Calculated minimum direct gaps of crystals that contain oxygen

Below are 14 crystals that contain oxygen. Their minimum direct gaps come from HSE06@PBE calculations run in GPAW 26.7.0. These values rest on structures relaxed earlier with PBE. The mean atomic mass needs no calculation of the crystal. It is fixed by the chemical formula.

\begin{tabular}{lrr}
\hline
crystal & minimum direct gap (eV) & mean atomic mass (u) \\
\hline
Sr3CaPtO6 (R-3c) & 3.992 & 54 \\
Na3BrO (Pm-3m) & 3.358 & 33 \\
Si4GeSnO12 (C2) & 5.547 & 28 \\
HfSiN2O (Cm) & 4.497 & 50 \\
BaWO4 (I4\_1/a) & 6.454 & 64 \\
SrCaZr2O6 (Pmm2) & 5.570 & 41 \\
Ca2MgMoO6 (I4/m) & 4.177 & 30 \\
NaLiTa2O6 (P4/mmm) & 4.190 & 49 \\
Hg3WPb3Sb2O14 (P321) & 3.127 & 82 \\
KPb2IO6 (Fm-3m) & 3.736 & 68 \\
LuYTa2O8 (P2) & 6.376 & 63 \\
Sr2NbSbO6 (Pmm2) & 2.327 & 49 \\
Na2SeO (P-6m2) & 1.333 & 35 \\
ZrSiO4 (I4\_1/amd) & 7.039 & 31 \\
\hline
\end{tabular}

The minimum direct gap ranges from 1.333 eV for Na2SeO up to 7.039 eV for ZrSiO4. In this table the minimum direct gap and the mean atomic mass show no clear relation. The mean minimum direct gap is 2.960 eV for the 3 crystals that contain sodium and 4.804 eV for those that do not.